Values of density, formation energy and mean nearest-neighbour distance in crystals that contain hafnium

We computed the density, formation energy and mean nearest-neighbour distance of 10 crystals that contain hafnium at the SevenNet-0 level in SevenNet, and the table gathers the values. The mean atomic mass is not produced by the calculations but is fixed by the formula.

```json
[
  {"crystal": "ZrHf3O8", "structure": "P-42m", "density (g/cm³)": 9.17, "formation energy (eV/atom)": -3.49, "mean nearest-neighbour distance (Å)": 2.062, "mean atomic mass (u)": 62.89},
  {"crystal": "Hf3NbO8", "structure": "P-4m2", "density (g/cm³)": 9.34, "formation energy (eV/atom)": -3.22, "mean nearest-neighbour distance (Å)": 2.057, "mean atomic mass (u)": 63.03},
  {"crystal": "CaSc2HfO6", "structure": "P4/mmm", "density (g/cm³)": 5.33, "formation energy (eV/atom)": -2.82, "mean nearest-neighbour distance (Å)": 2.137, "mean atomic mass (u)": 40.45},
  {"crystal": "ZrHf2TiO8", "structure": "P-42m", "density (g/cm³)": 7.85, "formation energy (eV/atom)": -3.38, "mean nearest-neighbour distance (Å)": 2.002, "mean atomic mass (u)": 52.01},
  {"crystal": "Hf3Co2Si3", "structure": "Cmcm", "density (g/cm³)": 10.05, "formation energy (eV/atom)": -0.87, "mean nearest-neighbour distance (Å)": 2.452, "mean atomic mass (u)": 92.20},
  {"crystal": "Hf6GeSnC6", "structure": "R3m", "density (g/cm³)": 9.17, "formation energy (eV/atom)": -0.12, "mean nearest-neighbour distance (Å)": 2.200, "mean atomic mass (u)": 95.31},
  {"crystal": "ZrHfO4", "structure": "P2_1", "density (g/cm³)": 7.75, "formation energy (eV/atom)": -3.49, "mean nearest-neighbour distance (Å)": 2.098, "mean atomic mass (u)": 55.62},
  {"crystal": "Hf2Ti2NbN5", "structure": "R3m", "density (g/cm³)": 9.51, "formation energy (eV/atom)": -1.61, "mean nearest-neighbour distance (Å)": 2.183, "mean atomic mass (u)": 61.57},
  {"crystal": "HfTiO4", "structure": "P4/mmm", "density (g/cm³)": 7.93, "formation energy (eV/atom)": -3.17, "mean nearest-neighbour distance (Å)": 2.132, "mean atomic mass (u)": 48.39},
  {"crystal": "HfSiO4", "structure": "P-42_1m", "density (g/cm³)": 7.25, "formation energy (eV/atom)": -2.97, "mean nearest-neighbour distance (Å)": 1.844, "mean atomic mass (u)": 45.10}
]
```

For Hf6GeSnC6 and Hf2Ti2NbN5 the mean nearest-neighbour distance is nearly the same, 2.200 Å and 2.183 Å, whereas the formation energy differs clearly: -0.12 eV/atom for Hf6GeSnC6 and -1.61 eV/atom for Hf2Ti2NbN5. The mean nearest-neighbour distance and the formation energy largely go together in this set: a larger mean nearest-neighbour distance usually comes with a higher formation energy.

Compare ZrHfO4 and HfSiO4. ZrHfO4 has the larger mean nearest-neighbour distance, 2.098 Å against 1.844 Å, yet the formation energy of ZrHfO4, at -3.49 eV/atom, is lower than the -2.97 eV/atom of HfSiO4. Of the crystals listed, 7 contain oxygen. Their formation energy averages -3.22 eV/atom, against -0.87 eV/atom for the remaining ones.